Below are 7 crystals that contain phosphorus, each with its elastic constant C13 and effective hole mass as calculated with PBE+D3(BJ) in SIESTA.

```
crystal	structure	C13 (GPa)	hole mass (mₑ)
Ga4SbAsP2	P-42m	47	0.08
InBSbP	R3m	35	0.16
BaLiP	P-62m	29	0.28
Al2AsP	R3m	40	0.28
Ba3ZnP2S	P4/mmm	10	0.34
LuTlPI	R3m	13	0.46
KPb2PCl2	P-6m2	23	0.63
```

The elastic constant C13 ranges from 10 GPa for Ba3ZnP2S up to 47 GPa for Ga4SbAsP2. Crystals with a larger effective hole mass mostly have a lower elastic constant C13. Compare KPb2PCl2 and Ba3ZnP2S. The effective hole mass of KPb2PCl2 is larger, 0.63 mₑ against 0.34 mₑ, but its elastic constant C13 is higher: 23 GPa against 10 GPa.